### Crystals of three elements: calculated Young's modulus, Debye temperature and Poisson's ratio

We report the Young's modulus, Debye temperature and Poisson's ratio of 11 crystals of three elements, calculated at the SevenNet-0 level with SevenNet.

```
crystal   structure  Young's modulus (GPa)  elastic Debye temperature (K)  Poisson's ratio
NaAgO        P4/mmm                  67.78                            301            0.279
W3MoO12      P4/mmm                 287.15                            587            0.279
GdGa3O6        C2/m                 138.26                            423            0.308
AlGa2Sb3       P3m1                  44.21                            198            0.332
ZrWC2         P-6m2                 253.75                            441            0.337
Ti3VO8           Cm                 135.94                            538            0.362
Mn5CoSi6       Immm                 167.64                            488            0.363
Co2RhIr        R-3m                 177.40                            314            0.381
ZrVN2          Pmmm                 198.92                            503            0.392
NaMgPt4         P-6                  85.41                            196            0.396
Ta3WMo2      P4/mmm                 118.75                            220            0.417
```

In broad terms, the Young's modulus tends to be higher where the Debye temperature is higher. Ti3VO8 and ZrWC2 run counter to this tendency. The Debye temperature of Ti3VO8 (538 K) exceeds that of ZrWC2 (441 K), whereas the Young's modulus of Ti3VO8 (135.94 GPa) is lower than that of ZrWC2 (253.75 GPa). Among the 4 crystals that contain oxygen, the mean Debye temperature is 462 K. The remaining crystals have a mean of 337 K. W3MoO12 shows the highest Debye temperature of the set (587 K). At the other end lies NaMgPt4, with 196 K.